Calculated with PW91 in ABINIT 10.8.3: minimum direct gaps of 12 crystals of space group P3m1. All crystals were relaxed with PBEsol first. Unlike the other columns, the mean atomic mass needs no calculation. The formula fixes it.

```
crystal,mean atomic mass (u),minimum direct gap (eV)
ScAl2N3,23.49,3.113
ScAlInN3,38.13,2.300
ScAlGaN3,30.61,2.060
YScGaN3,40.93,1.814
YSc2In3N6,50.61,1.581
Zn2SeS,60.45,1.527
Mg2ZnCdTe4,92.10,1.184
GaAl3As4,56.29,1.085
InAlN2,42.45,1.038
InBN2,38.41,0.885
MgPb2SeS2,96.97,0.689
Al3GaSb4,79.71,0.450
```

The minimum direct gap ranges from 0.450 eV for Al3GaSb4 to 3.113 eV for ScAl2N3. The table shows a tendency: a higher mean atomic mass goes mostly with a smaller minimum direct gap. Against the trend, Zn2SeS has a higher mean atomic mass than InBN2, 60.45 u against 38.41 u, and a minimum direct gap that is larger, 1.527 eV against 0.885 eV. Nearly equal mean atomic mass (38.13 u for ScAlInN3, 38.41 u for InBN2) comes here with clearly different minimum direct gap, 2.300 eV against 0.885 eV. Of the crystals listed, 5 contain scandium. For them the minimum direct gap averages 2.174 eV. The remaining crystals average 0.980 eV. Not all of these crystals need be possible to make, and such calculations do not settle it. Some exist only on paper.